## Antimony-doped crystals, distance to the site's neighbours and change in volume per atom

This table lists the distance to the site's neighbours and change in volume per atom of 11 antimony-doped crystals, which I calculated with GFN1-xTB in tblite.

| crystal | crystal structure | defect | mean distance to neighbours (Å) | change in volume (%) |
|---|---|---|---|---|
| BP | wurtzite | Sb-doped, cell of 72 atoms | 2.174 | 0.94 |
| Si3SnC4 | P3m1 | Sb-doped, −1.5% biaxial strain in the (0001) plane, cell of 32 atoms | 2.192 | 1.50 |
| Si5SnC6 | P3m1 | Sb-doped, cell of 48 atoms | 2.205 | 1.03 |
| Al3AsP2 | P3m1 | Sb-doped, cell of 24 atoms | 2.575 | 1.16 |
| Al2Ga3As5 | R3m | Sb-doped, cell of 40 atoms | 2.620 | 0.89 |
| Si7Ge9 | P3m1 | Sb-doped, cell of 48 atoms | 2.667 | 0.72 |
| Si3Ge | R3m | Sb-doped, +4.5% biaxial strain in the (0001) plane, cell of 28 atoms | 2.684 | -0.16 |
| WMoSe3S | P3m1 | Sb-doped, cell of 24 atoms | 2.779 | -2.80 |
| TiMoS4 | P-6m2 | Sb-doped, cell of 24 atoms | 2.805 | -2.51 |
| Mo4Se5S3 | P3m1 | Sb-doped, cell of 36 atoms | 2.827 | -1.79 |
| Si2GeSn | Pmm2 | Sb-doped, cell of 24 atoms | 2.831 | 0.26 |

As a rule, the change in volume per atom is smaller where the distance to the site's neighbours is larger, though not in every case. Sb-doped Si2GeSn has a larger distance to the site's neighbours than Sb-doped WMoSe3S (2.831 Å against 2.779 Å), yet its change in volume per atom is larger (0.26 % against -2.80 %).